Computed gap between filled and empty levels and maximum atomic spin moment across point defects in crystals that contain sulfur

We calculate gap between filled and empty levels and maximum atomic spin moment for 9 point defects in crystals that contain sulfur with PBE, using GPAW 26.7.0, and list them below.

```
crystal    crystal structure                                                               defect  gap between filled and empty levels (eV)  max. spin moment of an atom (μB)
MnS                     R-3m                                          S vacancy, cell of 27 atoms                                     0.569                             4.055
BaFe2S4                 I4/m                                    Fe interstitial, cell of 29 atoms                                     0.117                             2.622
GaInS3                    Cm                                                               25% Cd                                     0.295                             0.300
LiAl5S8                F-43m                           Al vacancy (6-fold site), cell of 27 atoms                                     0.346                             0.257
Li4SiGeS6                 Cm                           Li vacancy (site 1 of 2), cell of 35 atoms                                     0.000                             0.208
KSbP2S7                   C2                                          P vacancy, cell of 32 atoms                                     0.309                             0.173
CdZnS2                 P-4m2  Bi-doped, −1.5% biaxial strain in the (001) plane, cell of 32 atoms                                     0.000                             0.165
LiGaS2                   R3m                                         Li vacancy, cell of 27 atoms                                     0.000                             0.140
AlInS3                   R32                                           Zn-doped, cell of 30 atoms                                     0.000                             0.069
```

Sorting by gap between filled and empty levels roughly sorts by maximum atomic spin moment too: the larger the gap between filled and empty levels, the larger the maximum atomic spin moment, on the whole. Compare the Al vacancy in LiAl5S8 with the Fe interstitial in BaFe2S4: the gap between filled and empty levels of the Al vacancy in LiAl5S8 is larger at 0.346 eV (against 0.117 eV), but its maximum atomic spin moment of 0.257 μB is smaller than the 2.622 μB of the Fe interstitial in BaFe2S4.